## The maximum zone-centre phonon frequency without LO shift and volume per atom of crystals of space group Cmmm from calculation

The table lists the maximum zone-centre phonon frequency without LO shift and volume per atom of 8 crystals of space group Cmmm. I calculated all values with PBE in Quantum ESPRESSO 7.5.

| crystal | max. phonon at Γ, no LO shift (cm⁻¹) | volume per atom (Å³) |
|---|---|---|
| SiGe3O8 | 817.4 | 9.3 |
| HfSnO4 | 733.8 | 12.7 |
| TiSi | 352.9 | 14.6 |
| YTaO4 | 783.3 | 13.5 |
| MnPbO4 | 643.2 | 12.0 |
| TiMo | 226.5 | 15.9 |
| NbMo | 240.1 | 16.8 |
| TiIrO4 | 741.6 | 10.9 |

The volume per atom and the maximum zone-centre phonon frequency without LO shift tend to move in opposite directions in this set. Against this trend, YTaO4 has a maximum zone-centre phonon frequency without LO shift of 783.3 cm⁻¹, which is higher than the 643.2 cm⁻¹ of MnPbO4, although its volume per atom of 13.5 Å³ is larger than the 12.0 Å³ of MnPbO4.